Computed effective electron mass and band gap of crystals of three elements

The following effective electron mass and band gap values were obtained from FLEUR calculations with PBEsol. The set comprised 11 crystals of three elements. The geometries used were taken from prior relaxations with PBE. The mean atomic mass column was taken from the formula, not from the calculations.

| crystal | structure | electron mass (mₑ) | mean atomic mass (u) | band gap (eV) |
|---|---|---|---|---|
| RuOsAs4 | P2/m | 0.32 | 98.5 | 0.422 |
| LaLuO3 | P3m1 | 1.15 | 72.4 | 3.999 |
| YIn4N5 | I4/m | 0.09 | 61.8 | 0.361 |
| YInN2 | R-3m | 0.17 | 57.9 | 1.407 |
| Ba3CdF8 | Pm-3m | 0.58 | 56.4 | 4.409 |
| MgCdS2 | R-3m | 0.28 | 50.2 | 1.282 |
| GeSnO3 | Amm2 | 0.35 | 47.9 | 0.926 |
| YGa2N3 | Immm | 0.10 | 45.1 | 0.750 |
| SrCaO2 | R-3m | 0.54 | 39.9 | 3.299 |
| Si5PbN8 | R-3m | 0.28 | 32.8 | 0.863 |
| B4PN3 | P-43m | 0.35 | 14.5 | 1.589 |

As a rule, where the band gap was larger, the effective electron mass was larger too. The trend did not hold for YInN2 compared with RuOsAs4. Although YInN2 had the larger band gap (1.407 eV versus 0.422 eV), its effective electron mass (0.17 mₑ) was smaller than that of RuOsAs4 (0.32 mₑ). Averaged over the 3 crystals that contain oxygen, the effective electron mass was 0.68 mₑ. For the rest it was 0.27 mₑ.